Change in volume per atom, distance to the site's neighbours and density of states near the Fermi level of point defects in crystals that contain tungsten

The table lists 14 point defects in crystals that contain tungsten together with their change in volume per atom, distance to the site's neighbours and density of states near the Fermi level, as calculated with PBE in CP2K 2026.2.

\begin{tabular}{lrrrrr}
\hline
crystal & crystal structure & defect & change in volume (\%) & mean distance to neighbours (Å) & DOS within 0.4 eV of the Fermi level (states/eV per atom) \\
\hline
WSi2 & I4/mmm & 11.1\% V & -0.636 & 2.594 & 0.18 \\
W3Si5Ge & Cm & In-doped, cell of 27 atoms & 2.480 & 2.743 & 0.20 \\
TaWSi4 & C2/m & Zr-doped, cell of 36 atoms & 1.050 & 2.721 & 0.25 \\
Nb3W2C2N3 & P3m1 & 25\% B & 0.869 & 2.253 & 0.25 \\
Hf3Al2WC2 & P3m1 & 12.5\% Si & 3.652 & 2.429 & 0.33 \\
W3MoSi6Ge2 & Imm2 & 16.7\% Zn & 1.427 & 2.682 & 0.33 \\
WSiGe & P4/mmm & 25\% Zn & 1.223 & 2.701 & 0.33 \\
WB & I4\_1/amd & 6.25\% P & 2.114 & 2.118 & 0.34 \\
Ta3Cr3W2N4 & P4mm & 25\% C & 0.776 & 2.184 & 0.39 \\
TaW2MoP4 & Pmm2 & 12.5\% Nb & 0.580 & 2.508 & 0.42 \\
TaWO4 & Cmmm & 25\% Cl & 16.688 & 2.521 & 0.43 \\
WMoN & I4\_1md & 25\% B & 1.642 & 2.143 & 0.50 \\
TiAl4W & I-4m2 & Hf-doped, cell of 24 atoms & 1.644 & 2.859 & 0.58 \\
TaW & Cmmm & 25\% Fe & -3.011 & 2.773 & 0.75 \\
\hline
\end{tabular}

Put side by side, the change in volume per atom and distance to the site's neighbours values show no clear pattern. With a change in volume per atom of 1.642 % for WMoN with 25% B and 1.644 % for Hf-doped TiAl4W, the two are close, yet the distance to the site's neighbours is 2.143 Å for WMoN with 25% B and 2.859 Å for Hf-doped TiAl4W. Of the crystals in the table, TaWO4 with 25% Cl has the largest change in volume per atom, at 16.688 %, and TaW with 25% Fe the smallest, at −3.011 %.